Point defects in crystals that contain silicon and their calculated maximum shift of a host atom, outward shift of the neighbours and density of states near the Fermi level

The following table gives the calculated maximum shift of a host atom, outward shift of the neighbours and density of states near the Fermi level for each of 6 point defects in crystals that contain silicon. All values were obtained with rev-vdW-DF2 in CP2K 2026.2.

<table>
<tr><th>crystal</th><th>crystal structure</th><th>defect</th><th>max. shift of a host atom (Å)</th><th>mean outward shift of neighbours (Å)</th><th>DOS within 0.4 eV of the Fermi level (states/eV per atom)</th></tr>
<tr><td>W4Si5Ge3</td><td>Amm2</td><td>W vacancy (next to 6 Ge and 4 Si), cell of 23 atoms</td><td>0.10</td><td>−0.04</td><td>0.256</td></tr>
<tr><td>SiGeSn2</td><td>P3m1</td><td>Si-on-Sn antisite (next to 3 Ge and 1 Si), cell of 32 atoms</td><td>0.18</td><td>−0.18</td><td>0.158</td></tr>
<tr><td>PdPtSi2</td><td>P2_1/m</td><td>Si vacancy (site 1 of 2), cell of 31 atoms</td><td>0.16</td><td>−0.01</td><td>0.245</td></tr>
<tr><td>NbW2Si5Ge</td><td>Cm</td><td>Si vacancy (site 5 of 5), cell of 26 atoms</td><td>0.15</td><td>−0.03</td><td>0.361</td></tr>
<tr><td>Si5Ge2SnC4</td><td>Cm</td><td>Ge vacancy (next to 4 Si), cell of 23 atoms</td><td>0.79</td><td>−0.28</td><td>0.135</td></tr>
<tr><td>Si2Ge5C</td><td>P3m1</td><td>C vacancy, cell of 31 atoms</td><td>1.53</td><td>−0.23</td><td>0.196</td></tr>
</table>

The outward shift of the neighbours is largest for the Si vacancy in PdPtSi2, which reaches −0.01 Å, and smallest for the Ge vacancy in Si5Ge2SnC4, which has −0.28 Å. A higher density of states near the Fermi level is generally accompanied by a larger outward shift of the neighbours in this table. Consider, as a counterexample, the W vacancy in W4Si5Ge3 and the Si vacancy in PdPtSi2. The density of states near the Fermi level is 0.256 states/eV per atom for the W vacancy in W4Si5Ge3 and 0.245 states/eV per atom for the Si vacancy in PdPtSi2, whereas the outward shift of the neighbours is −0.04 Å and −0.01 Å, so the outward shift of the neighbours of the W vacancy in W4Si5Ge3 is smaller despite its higher density of states near the Fermi level.